Data set on point defects in crystals that contain oxygen, with maximum gap near the Fermi level and maximum atomic spin moment

The table lists maximum gap near the Fermi level and maximum atomic spin moment for 10 point defects in crystals that contain oxygen, all calculated with LAK in VASP. Before these calculations, the structures had been relaxed with r2SCAN.

| crystal | crystal structure | defect | max. gap near the Fermi level (eV) | max. spin moment of an atom (μB) |
|---|---|---|---|---|
| Li3TaO4 | I-43m | Li vacancy, cell of 31 atoms | 4.873 | 0.1 |
| Zr3TiO8 | I-42m | Y-doped, cell of 24 atoms | 3.807 | 0.1 |
| SiO2 | I-42d | H-doped, cell of 24 atoms | 3.480 | 0.2 |
| YNbO4 | C2/c | Y-on-Nb antisite, cell of 24 atoms | 3.245 | 0.5 |
| LuScTa2O8 | P2 | Ta vacancy (site 1 of 2), cell of 23 atoms | 3.113 | 0.2 |
| ZrGeO4 | I4_1/a | Bi-doped, cell of 24 atoms | 2.410 | 0.2 |
| NaIO4 | I4_1/a | F-doped, cell of 24 atoms | 1.729 | 0.2 |
| GeO2 | Pbcn | Co-doped, cell of 24 atoms | 1.570 | 3.3 |
| In2CdO4 | spinel | Cd vacancy, cell of 27 atoms | 1.170 | 0.4 |
| Sn2SeO3 | R-3m | As-doped, cell of 24 atoms | 0.860 | 0.3 |

In most pairs of crystals, the one with the larger maximum atomic spin moment had the smaller maximum gap near the Fermi level. The comparison of the Y-on-Nb antisite in YNbO4 with F-doped NaIO4 ran the other way. With 0.5 μB against 0.2 μB, the Y-on-Nb antisite in YNbO4 had the larger maximum atomic spin moment, yet its maximum gap near the Fermi level of 3.245 eV was larger than the 1.729 eV of F-doped NaIO4.